VASP was used with r2SCAN to calculate density of states near the Fermi level and maximum atomic spin moment. The calculations cover 6 point defects in crystals that contain titanium. The table below gives the results.

```
crystal	crystal structure	defect	DOS within 0.4 eV of the Fermi level (states/eV per atom)	max. spin moment of an atom (μB)
TiRuO4	Cmmm	In-doped, cell of 24 atoms	0.251	1.666
HfTi2VO8	Cmm2	O vacancy (site 4 of 4), cell of 23 atoms	0.097	1.726
Ti3Cr3Al2C4	P3m1	16.7% Nb	0.412	2.251
TiIr3	Cu3Au type	Mn-doped, cell of 32 atoms	0.750	3.492
TiNbCN	P-6m2	16.7% Mn	0.454	3.573
Ti	fcc	Mn-doped, cell of 27 atoms	1.514	3.737
```

As a rule, the density of states near the Fermi level is higher in crystals whose maximum atomic spin moment is larger. The O vacancy in HfTi2VO8 and In-doped TiRuO4 are an example of an exception. Although the maximum atomic spin moment of the O vacancy in HfTi2VO8 is larger, at 1.726 μB against 1.666 μB, its density of states near the Fermi level is lower, at 0.097 states/eV per atom against 0.251 states/eV per atom. The highest density of states near the Fermi level in the table is that of Mn-doped Ti, 1.514 states/eV per atom. The lowest is that of the O vacancy in HfTi2VO8, 0.097 states/eV per atom.